**Project table of crystals of three elements with density and elastic constant C13**

We ran PBEsol calculations in Quantum ESPRESSO on 14 crystals of three elements and collected their density and elastic constant C13 in the table below.

| crystal | structure | density (g/cm³) | C13 (GPa) |
|---|---|---|---|
| Hf2TiN3 | P-3m1 | 11.535 | 194.8 |
| Al2RhIr | P4/mmm | 10.934 | 180.8 |
| CuRhO2 | R-3m | 7.136 | 171.9 |
| TiNiSi | P-62m | 5.828 | 135.0 |
| TiCdN2 | I-42d | 5.720 | 131.0 |
| LiGaO2 | I4_1/amd | 5.184 | 93.5 |
| GaBP2 | P-4m2 | 3.829 | 72.5 |
| MgCdSe2 | R-3m | 5.718 | 45.1 |
| Al3As2P | P3m1 | 3.286 | 40.7 |
| Al4Bi3As | P-4m2 | 5.702 | 36.5 |
| MgHgSe2 | R3m | 5.782 | 34.0 |
| Mg2TeS | P3m1 | 3.146 | 31.8 |
| AlPS4 | I-4 | 2.361 | 23.1 |
| K5AgTe3 | P-62m | 2.983 | 0.4 |

The density ranges from 2.361 g/cm³ for AlPS4 up to 11.535 g/cm³ for Hf2TiN3. There is a rough trend in the table: a higher elastic constant C13 mostly comes with a higher density. Take LiGaO2 (elastic constant C13 93.5 GPa, density 5.184 g/cm³) and MgHgSe2 (elastic constant C13 34.0 GPa, density 5.782 g/cm³). The first has the higher elastic constant C13, but its density is lower, which goes against the trend.